### Table of densities of states near the Fermi level for crystals of two elements

None of the values in this table are measured. The densities of states near the Fermi level of these 7 crystals of two elements come from LDA calculations carried out in SIESTA 5.4.2. The crystal structures were relaxed beforehand with a different method, r2SCAN. Unlike the other columns, the mean atomic mass needs no calculation, since the formula alone fixes it.

<table>
<tr><th>crystal</th><th>structure</th><th>DOS within 0.2 eV of the Fermi level (states/eV per atom)</th><th>mean atomic mass (u)</th></tr>
<tr><td>Ge5Sn</td><td>I-4m2</td><td>0.044</td><td>80.31</td></tr>
<tr><td>Ta2N</td><td>P-31m</td><td>0.358</td><td>125.30</td></tr>
<tr><td>Ga2Re</td><td>P6_3/mmc</td><td>0.378</td><td>108.55</td></tr>
<tr><td>MoN</td><td>P6_3/mmc</td><td>0.396</td><td>54.98</td></tr>
<tr><td>Pd2Te3</td><td>R-3</td><td>0.572</td><td>119.13</td></tr>
<tr><td>Ta4W</td><td>I4/m</td><td>1.077</td><td>181.53</td></tr>
<tr><td>Nb3Sn</td><td>Pm-3n</td><td>1.495</td><td>99.36</td></tr>
</table>

The density of states near the Fermi level runs from 0.044 states/eV per atom for Ge5Sn up to 1.495 states/eV per atom for Nb3Sn. The density of states near the Fermi level and the mean atomic mass of these crystals do not follow each other in any clear way.